On the minimum direct gap and effective electron mass of crystals that contain indium

Each of the 8 crystals that contain indium in the table has been treated with mBJ in VASP 6.6.1, and the minimum direct gap and effective electron mass given there are the results of these calculations. Before these calculations, all structures were relaxed with PBE. It should be kept in mind that calculations like these cannot tell whether all of the crystals can be made. Several exist only on paper.

| crystal | structure | minimum direct gap (eV) | electron mass (mₑ) |
|---|---|---|---|
| ScInCu2O4 | P2/m | 1.541 | 0.70 |
| AlInCu2O4 | C2/m | 1.256 | 0.59 |
| ScGa2InO6 | R3 | 4.630 | 0.39 |
| ScIn3O6 | R3 | 3.891 | 0.37 |
| ScAl2InN4 | Pm | 3.128 | 0.33 |
| AlInO3 | I4/mcm | 2.330 | 0.31 |
| AlIn3O6 | R3 | 3.468 | 0.30 |
| In4As3P | I-42m | 0.588 | 0.05 |

Across these crystals, minimum direct gap and effective electron mass appear to vary independently of one another. No crystal in the table exceeds ScInCu2O4 in effective electron mass (0.70 mₑ), and none falls below In4As3P (0.05 mₑ).